**Calculated mean nearest-neighbour distance, electron affinity, ionisation energy and band gap of films that contain indium**

We report calculated mean nearest-neighbour distance, electron affinity, ionisation energy and band gap for 21 films that contain indium. Calculations used PBEsol in VASP.

```
crystal              crystal structure                     film  mean nearest-neighbour distance (Å)  electron affinity (eV)  ionisation energy (eV)  band gap (eV)
Sc2AlIn2N5(010)                   Imm2                    6.8 Å                                2.180                     3.2                    4.20            1.0
Ba3In2O6(101)                   I4/mmm                    8.2 Å                                2.234                     3.5                    4.63            1.1
GaIn3As2P2(010)                     Cm                    4.2 Å                                2.433                     3.7                    5.28            1.6
Ga5In3Sb2N10(11-20)                  –   8 Å, Sb at the surface                                1.955                     3.7                    5.03            1.3
Al2InAs3(100)                    I-4m2                    4.1 Å                                2.438                     3.8                    5.34            1.6
GaInAsN(11-20)                    P3m1                    3.6 Å                                2.068                     3.8                    5.17            1.4
AlInP2(100)                     Pmn2_1                    8.0 Å                                2.379                     3.8                    5.67            1.8
RbInBr4(010)                    P2_1/c                    7.2 Å                                2.667                     3.9                    6.48            2.6
In3SbAsP(11-20)                   P3m1                    8.7 Å                                2.611                     4.0                    4.86            0.9
InSb(10-10)                   wurtzite                   12.0 Å                                2.798                     4.0                    4.55            0.6
GaIn4As5(11-20)                    R3m                    8.5 Å                                2.567                     4.0                    4.94            0.9
Al2InSb3(100)                    I-4m2                    8.9 Å                                2.692                     4.1                    4.76            0.6
LiInSe2(010)                    Pna2_1                    8.4 Å                                2.513                     4.1                    6.04            1.9
GaInAs2(100)                    Pmn2_1                   16.5 Å                                2.488                     4.2                    4.89            0.7
GaInP2(100)                     Pmn2_1                   10.0 Å                                2.387                     4.2                    5.25            1.0
AlGaInN3(11-20)                   P3m1                    4.9 Å                                1.888                     4.4                    5.19            0.8
Al2InP3(010)                      Imm2                   11.9 Å                                2.376                     4.5                    5.53            1.0
GaInN2(010)                         Cm                    8.4 Å                                1.960                     4.7                    5.53            0.8
Ga4InP5(11-20)                     R3m                    5.9 Å                                2.354                     5.0                    5.36            0.4
In2O3(0001)                          –  10 Å, In at the surface                                2.083                     5.2                    6.60            1.4
InAgGe2O6(11-20)                   R-3                    7.8 Å                                1.874                     5.4                    6.43            1.0
```

Mean nearest-neighbour distance varies independently of ionisation energy across the listed crystals, as far as the table shows. The largest mean nearest-neighbour distance is found for InSb(10-10), the smallest mean nearest-neighbour distance for InAgGe2O6(11-20).